### Table of band gaps: crystals that contain potassium

This table holds calculated band gaps for 11 crystals that contain potassium. The calculations were done in VASP at the HSE06 level. The crystal structures had been relaxed with PBEsol before these calculations. The mean atomic mass in the table is not a result of the calculations. It follows directly from the formula.

```
crystal             mean atomic mass (u)  band gap (eV)
KGaIn2 (F-43m)                      84.6          0.000
K3Na3Au6As4 (Cm)                   104.2          0.802
KGdTe2 (R-3m)                      112.9          1.662
CsKInAgCl6 (F-43m)                  60.7          2.268
K2LuCuI6 (Fm-3m)                   107.8          2.830
KNa7Se4 (P-43m)                     43.0          3.005
K2TaNbO6 (P4/mmm)                   44.8          3.089
K2MnF6 (Fm-3m)                      27.5          5.543
KHBr2 (I4/mcm)                      50.0          5.712
KF (rock salt)                      29.0          8.358
CsKSiF6 (F-43m)                     34.9          9.387
```

The largest band gap in the table belongs to CsKSiF6, at 9.387 eV. The smallest belongs to KGaIn2, at 0.000 eV. On the whole, a larger band gap goes together with a lower mean atomic mass in this table.

The tendency does not hold for KGdTe2 and KGaIn2. With 1.662 eV against 0.000 eV, KGdTe2 has the larger band gap, but with 112.9 u against 84.6 u, its mean atomic mass is higher. Averaged over the 3 crystals that contain fluorine, the band gap is 7.763 eV. The remaining crystals give a mean of 2.421 eV.